Lattice parameter c and lattice parameter b of crystals of space group C222 that contain gold

Calculations with PET-OMAD-S in UPET supply the lattice parameter c and lattice parameter b of 7 crystals of space group C222 that contain gold, which the following table sets side by side.

```
crystal,c (Å),b (Å)
AuSn8Sb,6.69,12.1654
AuPdSb8,6.44,12.2163
AuPdSn8,6.46,11.5172
In8CdAu,6.61,11.4487
AgAuSn8,6.49,11.7301
AuPdPb8,6.75,12.1342
CdAuPb8,6.93,12.1872
```

Between AuPdSb8, at 6.44 Å, and CdAuPb8, at 6.93 Å, lie the lattice parameters c of all the other crystals. We find no obvious pattern linking the lattice parameter b to the lattice parameter c across the table.